## Calculated birefringence and effective electron mass for crystals that contain oxygen

VASP 6.6.1 was used to calculate birefringence and effective electron mass at the PBEsol level for 10 crystals that contain oxygen, and the table reports the values obtained.

| crystal | birefringence, extraordinary less ordinary index | electron mass (mₑ) |
|---|---|---|
| YInH6O6 (P-6) | 0.13 | 0.37 |
| TiO2 (P6_422) | 0.04 | 1.15 |
| MgHfO3 (I4/mcm) | 0.01 | 0.32 |
| Sr2HfPbO6 (Fm-3m) | 0.00 | 0.32 |
| NaO3F (P2_13) | 0.00 | 4.53 |
| PbAs2O6 (P-31m) | 0.00 | 0.35 |
| KAlSiO4 (P6_3) | 0.00 | 0.48 |
| B2O3 (P3_121) | -0.02 | 1.62 |
| AlGaO3 (R-3c) | -0.03 | 0.31 |
| LuAlO3 (R3c) | -0.04 | 0.38 |

- No clear relation between effective electron mass and birefringence is seen in this table.
- Of all entries, YInH6O6 has the highest birefringence, 0.13, and LuAlO3 the lowest, -0.04.
- Of the crystals in the table, 3 contain aluminium. Their mean birefringence is -0.02, compared with 0.02 for the others.